The table below lists the change in volume per atom, substitution energy and density of states near the Fermi level of 11 point defects in crystals that contain nickel, calculated with LDA in VASP.

| crystal | crystal structure | defect | change in volume (%) | substitution energy (eV) | DOS within 0.4 eV of the Fermi level (states/eV per atom) |
|---|---|---|---|---|---|
| Al4Ni2AgRu | P4/mmm | Li-doped, cell of 32 atoms | -1.150 | -0.45 | 0.4 |
| NiSi2 | fluorite | Mn-doped, cell of 24 atoms | -1.069 | -0.24 | 0.2 |
| NiSnSb2 | R3m | In-doped, cell of 28 atoms | -0.325 | -1.13 | 0.5 |
| AlNi | CsCl type | Zn-doped, cell of 32 atoms | -0.159 | 0.80 | 0.4 |
| TiNiCu | I4mm | Fe-doped, cell of 27 atoms | -0.001 | 0.49 | 0.5 |
| FeCoNi2B4 | Pm | Mn-doped, cell of 32 atoms | 0.165 | 0.11 | 0.4 |
| Co3Ni2Si10 | C2/m | Cu-doped, cell of 30 atoms | 0.748 | 1.66 | 0.2 |
| LaNiBN | P4/nmm | Al-doped, cell of 32 atoms | 1.451 | 0.89 | 0.4 |
| CoNi3Si8 | C2/m | Pt-doped, cell of 36 atoms | 1.998 | 0.14 | 0.2 |
| NiPdSi | P-62m | Sn-doped, cell of 27 atoms | 2.772 | 1.17 | 0.2 |
| CoNiSi4 | R-3m | In-doped, cell of 24 atoms | 3.305 | 1.88 | 0.2 |

Looking at the change in volume per atom, Li-doped Al4Ni2AgRu is at the low end of the table with -1.150 % and In-doped CoNiSi4 at the high end with 3.305 %. As a rule, the change in volume per atom and the substitution energy go up together here, though not in every case. It does not hold for Mn-doped FeCoNi2B4 and Zn-doped AlNi. Here the crystal with the larger change in volume per atom, Mn-doped FeCoNi2B4 (0.165 % against -0.159 %), is also the one whose substitution energy is lower (0.11 eV against 0.80 eV). The same break in the trend shows up for Pt-doped CoNi3Si8 and Cu-doped Co3Ni2Si10. Although Pt-doped CoNi3Si8 has the larger change in volume per atom of the two (1.998 % versus 0.748 %), its substitution energy (0.14 eV) is lower than that of Cu-doped Co3Ni2Si10 (1.66 eV). The 5 crystals that contain silicon have a mean change in volume per atom of 1.551 %, the others one of -0.003 %.

The defect energies are for neutral defects and for atoms exchanged with the pure elements.